Table of minimum direct gap, ionisation energy and electron affinity for films with (110) faces

We list 6 films with (110) faces in the table below. Each row shows the minimum direct gap, ionisation energy and electron affinity of one crystal. These values were computed with PBE+D3 in GPAW 26.7.0. Before these calculations, the structures were relaxed with another method. That method was r2SCAN.

| crystal | crystal structure | film | minimum direct gap (eV) | ionisation energy (eV) | electron affinity (eV) |
|---|---|---|---|---|---|
| SiGeO4(110) | C222_1 | 14.9 Å | 4.356 | 8.2 | 3.872 |
| SiO2(110) | rutile | 5.9 Å | 4.206 | 8.0 | 3.747 |
| AgGaS2(110) | I-42d | 8.2 Å | 1.833 | 6.0 | 4.219 |
| AlN(110) | zinc blende | 12.4 Å | 3.002 | 5.6 | 2.848 |
| MgSnAs2(110) | I-42d | 4.3 Å | 1.339 | 5.4 | 4.111 |
| InAs(110) | zinc blende | 8.6 Å | 0.942 | 4.8 | 3.858 |

SiGeO4(110) has the highest ionisation energy in the table, at 8.2 eV. InAs(110) has the lowest, at 4.8 eV. Crystals with a larger minimum direct gap mostly have a higher ionisation energy as well. AlN(110) and AgGaS2(110) go against this tendency. The minimum direct gap of AlN(110) is larger, at 3.002 eV against 1.833 eV. Yet its ionisation energy is lower, at 5.6 eV against 6.0 eV.